### The maximum gap near the Fermi level and distance to the site's neighbours of point defects in crystals that contain hafnium

This table holds calculated values of the maximum gap near the Fermi level and distance to the site's neighbours for 13 point defects in crystals that contain hafnium, obtained with r2SCAN in the unnamed code.

```
crystal     crystal structure                             defect  max. gap near the Fermi level (eV)  mean distance to neighbours (Å)
ZrHf3O8                  Amm2         Sc-doped, cell of 24 atoms                               4.564                             2.09
Sr2Hf3O8                 C2/m          S-doped, cell of 26 atoms                               4.282                             2.51
SrHfO3                   Pnma                             25% Ta                               3.891                             2.02
Hf3SiO8                  Immm         Al-doped, cell of 48 atoms                               3.492                             1.96
Zr2HfTiO8               I-42m          H-doped, cell of 24 atoms                               3.195                             1.90
ThHf2O6                 P-31m                            2.78% N                               2.902                             2.25
Hf2CN4                  P-3m1         Zr-doped, cell of 28 atoms                               2.732                             2.12
Hf3Ti3N4O6               Amm2          F-doped, cell of 48 atoms                               2.360                             2.17
Zr3Hf2S10                   –  Se-doped, sheet, cell of 30 atoms                               1.523                             2.69
HfSe2                       –  As-doped, sheet, cell of 48 atoms                               0.908                             2.62
HfSn3S8                  R-3m          P-doped, cell of 48 atoms                               0.654                             2.58
HfTiSe2S2                   –  Cl-doped, sheet, cell of 36 atoms                               0.529                             2.67
HfTiSe4                     –  Zr-doped, sheet, cell of 36 atoms                               0.238                             2.68
```

Crystals with a larger distance to the site's neighbours tend to have a smaller maximum gap near the Fermi level, though the relation is not strict. An exception is Sc-doped ZrHf3O8: its distance to the site's neighbours of 2.09 Å is larger than that of H-doped Zr2HfTiO8 (1.90 Å), while its maximum gap near the Fermi level of 4.564 eV is larger than that of H-doped Zr2HfTiO8 (3.195 eV).

Sc-doped ZrHf3O8 and Zr-doped Hf2CN4 have nearly the same distance to the site's neighbours, 2.09 Å and 2.12 Å, but their maximum gap near the Fermi level differs clearly: 4.564 eV against 2.732 eV. Splitting the table, we find a mean maximum gap near the Fermi level of 3.527 eV for the 7 crystals that contain oxygen and of 1.097 eV for the rest. The maximum gap near the Fermi level is largest for Sc-doped ZrHf3O8, at 4.564 eV, and smallest for Zr-doped HfTiSe4, at 0.238 eV.